Below are calculated values for 9 crystals that contain lead. The table gives the formation energy, Poisson's ratio, longitudinal speed of sound and volume per atom, computed with PBEsol in VASP.

| crystal | structure | formation energy (eV/atom) | Poisson's ratio | longitudinal speed of sound (km/s) | volume per atom (Å³) |
|---|---|---|---|---|---|
| BaPb3F8 | Pm-3m | −2.75 | 0.350 | 3.8 | 17.573 |
| LaPdPb2 | P4/mmm | −0.44 | 0.338 | 3.1 | 25.090 |
| BaPbF6 | R-3m | −2.71 | 0.330 | 3.6 | 15.832 |
| MgCdPb2P4 | I-4 | 0.02 | 0.314 | 4.0 | 26.367 |
| CaSn2Pb | P4/mmm | −0.43 | 0.302 | 3.2 | 26.835 |
| La3Pb | Cu3Au type | −0.42 | 0.272 | 3.1 | 31.006 |
| Si2Pb | P3m1 | 0.36 | 0.263 | 4.2 | 25.930 |
| Sr3PbSe4 | Pm-3m | −1.69 | 0.254 | 3.9 | 29.569 |
| MgPbTeSe | Pmm2 | −0.65 | 0.243 | 3.2 | 29.169 |

- Crystals with a larger volume per atom mostly have a lower Poisson's ratio.
- CaSn2Pb and Si2Pb go against this. CaSn2Pb has a larger volume per atom (26.835 Å³ against 25.930 Å³), yet its Poisson's ratio is higher (0.302 against 0.263).
- The Poisson's ratio is highest for BaPb3F8 (0.350) and lowest for MgPbTeSe (0.243).